For 10 crystals of space group Pm-3m, the longitudinal speed of sound, shear modulus, density and transverse speed of sound were calculated with PBEsol, using Quantum ESPRESSO, and the results are collected in the following table.

```
crystal,longitudinal speed of sound (km/s),shear modulus (GPa),density (g/cm³),transverse speed of sound (km/s)
HfNb3C4,7.96,213.2,9.306,4.786
Sc3InN,6.79,89.5,5.084,4.193
Sc3PbC,5.80,83.5,6.441,3.602
Y3PbC,4.92,64.2,7.054,3.016
La3PbC,3.97,41.9,7.638,2.342
La4PSe3,4.62,41.2,6.314,2.554
Ca3PF3,6.37,35.5,2.419,3.833
K3NaF4,4.93,20.0,2.586,2.778
Na8S3O,5.30,17.8,1.982,2.996
Na4Cl3F,4.76,16.9,2.234,2.748
```

Crystals with a higher shear modulus are generally found to have a higher density as well, although the trend is not followed in every case. If Sc3InN is compared with La3PbC, the tendency is seen to be reversed. The shear modulus of Sc3InN (89.5 GPa) is higher than that of La3PbC (41.9 GPa), whereas its density (5.084 g/cm³) is lower than that of La3PbC (7.638 g/cm³). Of the crystals listed, HfNb3C4 has the highest density (9.306 g/cm³), while Na8S3O has the lowest density (1.982 g/cm³).